# Computed formation energies of crystals that contain carbon

This table holds calculated formation energies for 14 crystals that contain carbon. The calculations used r2SCAN and were run in GPAW 26.7.0. I did not calculate the mean atomic mass. It comes directly from the chemical formula.

```
crystal       structure  mean atomic mass (u)  formation energy (eV/atom)
HfTa2C3            P2/m                 96.07                      -0.889
ZrHf3CN3           Amm2                 85.09                      -1.756
SnC         zinc blende                 65.36                       0.686
Si8Ge7C              C2                 46.57                       0.086
Si3GeC2              Cm                 30.15                       0.185
TiC3O8               C2                 17.66                      -1.468
Ti2CN                Cm                 30.44                      -1.514
Ta2W4CN5             Cm                 98.28                      -0.533
Nb8C5              R-3m                 61.79                      -0.649
Ga4In3TlC6           Pm                 64.27                       0.822
CaMgC2O6            R-3                 18.44                      -2.337
Hf8C3N3              Cm                107.57                      -1.309
Zr4Ta2CN5          P3m1                 67.40                      -1.227
Ru2BC              R-3m                 56.24                       0.477
```

In this set, Ga4In3TlC6 has the highest formation energy and CaMgC2O6 the lowest formation energy, with values of 0.822 eV/atom and -2.337 eV/atom. Knowing the formation energy of a crystal in this set says little about its mean atomic mass. The 5 crystals that contain nitrogen have a mean formation energy of -1.268 eV/atom, the others a mean of -0.343 eV/atom. I note that some of these crystals exist only on paper, and the calculations do not tell whether they can be made.